## Exercise: comparing maximum atomic spin moment and maximum gap near the Fermi level across point defects in crystals that contain oxygen

The following table collects the maximum atomic spin moment and maximum gap near the Fermi level for 14 point defects in crystals that contain oxygen. Every entry comes from a calculation with r2SCAN+rVV10 in the unnamed plane-wave code. A relaxation with r2SCAN provided the crystal structures for these calculations.

```
crystal,crystal structure,defect,max. spin moment of an atom (μB),max. gap near the Fermi level (eV)
AlHO2,Pa-3,"F-doped, cell of 32 atoms",0.1,4.10
Mg2HfGeO6,R3,"Ge vacancy, cell of 39 atoms",0.6,3.61
Ga2O3,C2/m,"Fe-doped, cell of 40 atoms",4.0,2.11
HfTiO4,Pmc2_1,"Hf vacancy, cell of 23 atoms",0.8,1.69
Na2NiO2,Immm,"Na-on-Ni antisite, cell of 35 atoms",0.2,1.32
Ba2TiPbO6,P4mm,"Ba vacancy, cell of 29 atoms",0.6,1.07
Li2MnO3,C2/m,"P-doped, cell of 36 atoms",2.5,0.85
Zn4SiSnO8,F-43m,"P-doped, cell of 56 atoms",0.3,0.79
LiLa2FeO6,R-3,"Fe vacancy, cell of 39 atoms",2.4,0.67
BiFeO3,R3c,"Bi vacancy, cell of 39 atoms",3.7,0.52
In2O3,Pbca,"In vacancy (site 1 of 2), cell of 39 atoms",0.8,0.47
Ba2CoO4,Pnma,"Fe-doped, cell of 28 atoms",2.9,0.42
MnNiO3,R-3,"Mn vacancy, cell of 39 atoms",2.4,0.28
KPd2O3,R-3m,"Sr-doped, cell of 48 atoms",0.2,0.23
```

The maximum atomic spin moment and the maximum gap near the Fermi level do not seem to follow each other here in any clear way. The maximum gap near the Fermi level ranges from 0.23 eV for Sr-doped KPd2O3 up to 4.10 eV for F-doped AlHO2.